Calculations with revPBE in SIESTA 5.4.2 gave the density and formation energy of 14 crystals that contain molybdenum. The table below shows the results.

| crystal | structure | density (g/cm³) | formation energy (eV/atom) |
|---|---|---|---|
| WMo | CsCl type | 14.380 | -0.02 |
| VCo2Ni2Mo | C2 | 8.785 | -0.06 |
| TiNbMo2 | P2/m | 8.273 | -0.07 |
| TiCo4Mo | F-43m | 8.556 | -0.07 |
| TiMo | Cmmm | 7.331 | -0.07 |
| Ta3Mo2C5 | Immm | 11.987 | -0.36 |
| WMo7N8 | Cm | 9.778 | -0.47 |
| FeNiMo4B4 | C2/m | 8.602 | -0.47 |
| Zr2Nb2MoC5 | R-3m | 7.328 | -0.61 |
| VMoN2 | P-3m1 | 7.618 | -0.81 |
| HfMoN2F2 | P-4m2 | 8.273 | -1.61 |
| MoO3 | ReO3 type | 4.242 | -1.83 |
| WMoO6 | Fm-3m | 5.519 | -1.96 |
| HfMoO5 | I4mm | 4.255 | -2.36 |

The formation energy and the density tend to rise together. A higher formation energy usually goes with a higher density. TiNbMo2 goes against this tendency when set beside WMo7N8. Its formation energy is higher (-0.07 eV/atom against -0.47 eV/atom). Its density is lower (8.273 g/cm³ against 9.778 g/cm³). The table holds 3 crystals that contain oxygen. The mean density is 4.672 g/cm³ for these and 9.174 g/cm³ for the rest. With revPBE, volumes are usually a little too large. As a result, densities are a little too low.